This table brings together 13 crystals of space group Pm that contain silver and their density, lattice parameter a, longitudinal speed of sound and Debye temperature. The numbers come from PET-OMat-S calculations run in UPET.

```
crystal       density (g/cm³)  a (Å)  longitudinal speed of sound (km/s)  elastic Debye temperature (K)
Cs3KAg2Sb2              4.431  6.984                               2.152                            106
AgAuPdSn               11.970  5.349                               3.197                            162
AlInAg2Se4              5.071  6.058                               3.405                            179
Cu3Ag7Pd2Sn4            9.558  5.860                               3.434                            189
NiCu4AgBi2             10.340  5.421                               3.466                            205
Ni2CuAg3Sn2             9.521  4.578                               3.579                            174
CuAg3Pd2Sn2             9.959  4.907                               3.581                            184
CoAgPdSn                9.934  4.937                               3.743                            209
CuAg3P4Se4              5.090  5.848                               3.785                            212
In2NiCu4Ag              9.121  5.483                               4.034                            244
Cu3AgP4Se4              4.947  5.569                               4.347                            260
Ti2Al3Ag3               6.195  5.673                               5.060                            338
Ti2Al2Cu3Ag             6.324  5.153                               5.216                            346
```

On the whole, crystals with a higher Debye temperature also have a higher longitudinal speed of sound, though not every pair follows this. Not every crystal fits, though. Cu3Ag7Pd2Sn4 has a higher Debye temperature than Ni2CuAg3Sn2 (189 K against 174 K), yet a lower longitudinal speed of sound (3.434 km/s against 3.579 km/s). Looking down the Debye temperature column, the largest value belongs to Ti2Al2Cu3Ag (346 K) and the smallest to Cs3KAg2Sb2 (106 K).